The table below lists the effective hole mass, effective electron mass and minimum direct gap of 10 crystals of four elements, calculated with PBE+D4 in VASP 6.6.1. Before these calculations, the structures had been relaxed with PBE.

| crystal | structure | hole mass (mₑ) | electron mass (mₑ) | minimum direct gap (eV) |
|---|---|---|---|---|
| Cd8Te6SeS | Pmm2 | 0.22 | 0.055 | 0.5 |
| Zn2CdHgS4 | P3m1 | 0.30 | 0.102 | 0.7 |
| MgZnCd2O4 | Pm | 0.40 | 0.143 | 0.5 |
| MgCdSeS | P3m1 | 0.41 | 0.156 | 1.2 |
| MgZn2Cd3S6 | P3m1 | 0.49 | 0.164 | 1.4 |
| CaZnCd2O4 | Pm | 0.52 | 0.176 | 0.7 |
| GaTlTeS | Pm | 0.90 | 0.217 | 0.4 |
| Na6IBrO2 | P4/mmm | 1.35 | 0.288 | 1.9 |
| AlGaIn2O6 | R3 | 1.67 | 0.218 | 2.0 |
| AlGaIn2O6 | P-6m2 | 1.89 | 0.224 | 2.0 |

On average, the minimum direct gap is 0.8 eV for the 6 crystals that contain cadmium and 1.6 eV for the remaining ones. As a rule, a larger effective hole mass goes with a larger minimum direct gap in this table, with some exceptions. Compare GaTlTeS and Zn2CdHgS4: the effective hole mass is larger for GaTlTeS (0.90 mₑ, against 0.30 mₑ), but the minimum direct gap is smaller (0.4 eV, against 0.7 eV).